### Values of effective hole mass, band gap and formation energy for crystals of space group Cm

We calculated effective hole mass, band gap and formation energy for 7 crystals of space group Cm. The method was LDA and the program was Quantum ESPRESSO. The results are collected in the table below. One column needs no calculation at all. The mean atomic mass comes straight from the chemical formula.

| crystal | hole mass (mₑ) | mean atomic mass (u) | band gap (eV) | formation energy (eV/atom) |
|---|---|---|---|---|
| LaYSc2O6 | 1.79 | 41.4 | 3.20 | -3.82 |
| ZrSiN2O | 1.45 | 32.7 | 2.72 | -2.04 |
| Ba2Mg4SbAs3 | 0.26 | 71.8 | 0.77 | -0.93 |
| Mg4Te3Se | 0.48 | 69.9 | 1.98 | -0.93 |
| Al2Ga3As3P2 | 0.19 | 55.0 | 1.29 | -0.41 |
| AlIn2As2P | 0.12 | 72.9 | 0.64 | -0.30 |
| GaIn4P5 | 0.13 | 68.4 | 0.68 | -0.24 |

Compare the columns for band gap and effective hole mass. Where the band gap is larger, the effective hole mass is mostly larger too. The tendency does not hold everywhere. Take Al2Ga3As3P2 and Ba2Mg4SbAs3. The band gap of Al2Ga3As3P2 is 1.29 eV and that of Ba2Mg4SbAs3 is 0.77 eV, so Al2Ga3As3P2 has the larger band gap. Even so, the effective hole mass of Al2Ga3As3P2 is smaller than that of Ba2Mg4SbAs3, 0.19 mₑ compared with 0.26 mₑ. LaYSc2O6 has the largest band gap in the table, 3.20 eV. At the other end, AlIn2As2P has the smallest band gap, 0.64 eV. Of the crystals in the table, 3 contain phosphorus. These have a mean band gap of 0.87 eV. The other crystals have a mean of 2.17 eV.